# Poisson's ratio and formation energy across crystals that contain barium, calculated values

The table below lists the Poisson's ratio and formation energy of 9 crystals that contain barium, which I calculated with MACE-MPA-0 in MACE.

```
crystal,structure,Poisson's ratio,formation energy (eV/atom)
Ba2Zr4SnPbO12,Amm2,0.309,-2.98
BaBe2P2,I4/mmm,0.269,-0.70
Ba2TiRuO6,P4/mmm,0.290,-2.55
BaO2,I4/mmm,0.298,-2.04
BaGe2PbO6,P4/mmm,0.263,-1.82
BaSn2PbO6,P4/mmm,0.258,-1.92
Ba2AlRuO6,Fm-3m,0.280,-2.36
Ba2TaRuO6,Fm-3m,0.314,-2.60
BaTiAl2O6,R-3,0.317,-3.12
```

- BaBe2P2 has the highest formation energy in the table, at -0.70 eV/atom, and BaTiAl2O6 the lowest formation energy, at -3.12 eV/atom.
- I see a tendency for the formation energy to run against the Poisson's ratio: where the Poisson's ratio is higher, the formation energy is mostly lower.
- I find that BaBe2P2 and BaSn2PbO6 break the tendency. BaBe2P2 has the higher Poisson's ratio (0.269 to 0.258), while its formation energy, -0.70 eV/atom, is higher than that of BaSn2PbO6, -1.92 eV/atom.